### Sheets that contain sulfur: layer spacing, band gap, density of states near the Fermi level and energy above the bulk

Listed here are 6 sheets that contain sulfur with their layer spacing, band gap, density of states near the Fermi level and energy above the bulk, calculated at the vdW-DF-cx level using SIESTA 5.4.2.

\begin{tabular}{lrrrrr}
\hline
crystal & form & layer spacing (Å) & band gap (eV) & DOS within 0.2 eV of the Fermi level (states/eV per atom) & energy above the bulk (J/m²) \\
\hline
SnTeS & 3 layers & 6.09 & 0.0 & 0.37 & 0.433 \\
Al2CuS4 & 2 layers & 11.98 & 0.0 & 0.33 & 0.855 \\
TaWTe2S2 & 2 layers & 6.34 & 0.0 & 0.70 & 0.552 \\
Nb2PdS6 & 2 layers & 5.76 & 0.0 & 0.16 & 0.444 \\
VSnS4 & 2 layers & 5.52 & 0.0 & 0.38 & 0.425 \\
VWMoS6 & 2 layers & 5.91 & 0.0 & 0.43 & 0.533 \\
\hline
\end{tabular}

The table shows a general trend of larger layer spacings in crystals with higher energies above the bulk. The tendency does not hold for Nb2PdS6 and SnTeS. The energy above the bulk is 0.444 J/m² for Nb2PdS6 and 0.433 J/m² for SnTeS, so it is higher for Nb2PdS6, whereas the layer spacing of Nb2PdS6 (5.76 Å) is smaller than that of SnTeS (6.09 Å). Al2CuS4 has the highest energy above the bulk in the table, at 0.855 J/m², while VSnS4 has the lowest, at 0.425 J/m².